This table holds calculated formation energy, mean nearest-neighbour distance and density of 14 crystals that contain titanium. Method: PBE, program: VASP. The mean atomic mass is not a calculated result. It follows from the formula.

| crystal | structure | formation energy (eV/atom) | mean nearest-neighbour distance (Å) | mean atomic mass (u) | density (g/cm³) |
|---|---|---|---|---|---|
| Ti2MnIr | P4/mmm | -0.70 | 2.60 | 85.7 | 10.1 |
| Hf2Ti2MoN5 | Imm2 | -1.42 | 2.17 | 61.9 | 9.7 |
| Ti2AlW2C3 | P3m1 | -0.46 | 2.22 | 65.8 | 9.1 |
| ZrHfTi2Pb4O12 | Imm2 | -2.43 | 2.04 | 69.3 | 8.2 |
| TiIrO4 | Cmmm | -1.86 | 1.99 | 50.7 | 7.7 |
| HfTiCoSi2 | I-4m2 | -0.55 | 2.47 | 68.3 | 7.4 |
| Ti2SnPb3O9 | Pm | -2.02 | 2.03 | 65.3 | 7.4 |
| ZrTi2Pb3O9 | P4mm | -2.38 | 2.04 | 63.5 | 7.3 |
| HfTiNi2Si4 | Pm | -0.42 | 2.43 | 57.0 | 6.6 |
| ZrTi2V2N5 | Immm | -1.39 | 2.09 | 35.9 | 6.1 |
| TiSiSn2O8 | Pm | -2.15 | 1.93 | 36.8 | 5.6 |
| TiAl2Co | I4/mmm | -0.30 | 2.63 | 40.2 | 4.8 |
| NaTiNb2O6 | P4/mmm | -2.24 | 2.14 | 35.3 | 4.7 |
| LiTi2S4 | spinel | -1.36 | 2.38 | 33.0 | 2.9 |

The mean nearest-neighbour distance and the formation energy tend to rise together: a larger mean nearest-neighbour distance mostly comes with a higher formation energy. An exception: ZrHfTi2Pb4O12 has a larger mean nearest-neighbour distance than TiSiSn2O8 (2.04 Å against 1.93 Å), while its formation energy is lower (-2.43 eV/atom against -2.15 eV/atom). The mean nearest-neighbour distance is largest for TiAl2Co, at 2.63 Å, and smallest for TiSiSn2O8, at 1.93 Å.